# Crystals of three elements: density, band gap and formation energy

The density, band gap and formation energy shown here were calculated for 16 crystals of three elements with VASP 6.6.1 at the PBEsol level. Measured band gaps are usually larger than those calculated with PBEsol.

| crystal | density (g/cm³) | band gap (eV) | formation energy (eV/atom) |
|---|---|---|---|
| Sn5PbC6 (P3m1) | 7.41 | 0.351 | 0.87 |
| SiSn2C (Cm) | 5.40 | 0.000 | 0.55 |
| NiCuPt (half-Heusler) | 12.34 | 0.000 | 0.43 |
| Si4GeC5 (I-4m2) | 3.80 | 1.265 | -0.13 |
| GaIn2P3 (Imm2) | 4.62 | 0.808 | -0.26 |
| Al3In2As5 (I-4m2) | 4.57 | 0.840 | -0.33 |
| GaPt2Sb (Pmn2_1) | 13.66 | 0.000 | -0.52 |
| Cd4HgS5 (Cm) | 5.39 | 0.647 | -0.53 |
| Mg5CdTe6 (P31m) | 4.12 | 2.060 | -0.75 |
| CrNO4 (Cmcm) | 2.49 | 0.000 | -0.96 |
| HfV2N3 (I4/mmm) | 9.22 | 0.000 | -1.41 |
| Hf5As5O2 (C2/m) | 10.75 | 0.000 | -1.44 |
| ScAl7N8 (Cm) | 3.30 | 3.933 | -1.52 |
| CeSeO (half-Heusler) | 6.46 | 1.009 | -1.85 |
| Na3Ag2F5 (R-3m) | 4.81 | 1.468 | -1.97 |
| NdNiO3 (cubic perovskite) | 8.02 | 0.000 | -2.16 |

Density and band gap mostly change in opposite directions, with higher densities going along with smaller band gaps. The trend does not always hold. CeSeO has a higher density than CrNO4 (6.46 g/cm³ against 2.49 g/cm³), yet its band gap is larger: 1.009 eV compared with 0.000 eV.